For 10 crystals that contain molybdenum, the following table gives the formation energy and minimum optical phonon frequency. All values were calculated with r2SCAN+D3(BJ), using the unnamed plane-wave code.

\begin{tabular}{lrrr}
\hline
crystal & structure & formation energy (eV/atom) & min. optical phonon at Γ (cm⁻¹) \\
\hline
MoSeS & R3m & -0.90 & 210 \\
WMoO4 & Cm & -2.05 & 199 \\
MoTeS & R3m & -0.63 & 165 \\
MoSiSn & P3\_212 & 0.01 & 114 \\
MoS2 & P6\_3/mmc & -1.07 & 32 \\
WMoSe2S2 & P-6m2 & -0.83 & 28 \\
MoTeSe & P-6m2 & -0.50 & 25 \\
WMoTe2Se2 & P-6m2 & -0.39 & 25 \\
TaMoSe2S2 & P-6m2 & -1.02 & 23 \\
Sr2CaMoO6 & I4/m & -2.97 & -78 \\
\hline
\end{tabular}

The minimum optical phonon frequency and the formation energy of these crystals do not appear to be related in any clear way.

In the table, a negative frequency stands for an imaginary one. An imaginary frequency shows that the structure is not stable in this form.